We calculated elastic constant C11 and shear modulus for 8 crystals of two elements with PBE, running Quantum ESPRESSO. The values follow.

```
crystal  structure  C11 (GPa)  shear modulus (GPa)
CrSi2       P6_422        403               156.87
Be5Au        F-43m        317               119.86
AlCo     CsCl type        277               110.03
OsSi         P2_13        249                80.12
YP       rock salt        200                59.37
TeO2        rutile        165                48.44
GaP           Pa-3        143                54.27
ZnSe      wurtzite         95                26.53
```

Where the elastic constant C11 is higher, the shear modulus is mostly higher too. An exception is TeO2. Its elastic constant C11, 165 GPa, is higher than that of GaP, 143 GPa, but its shear modulus, 48.44 GPa, is lower than the 54.27 GPa of GaP. The highest shear modulus is that of CrSi2, at 156.87 GPa, and the lowest is that of ZnSe, at 26.53 GPa.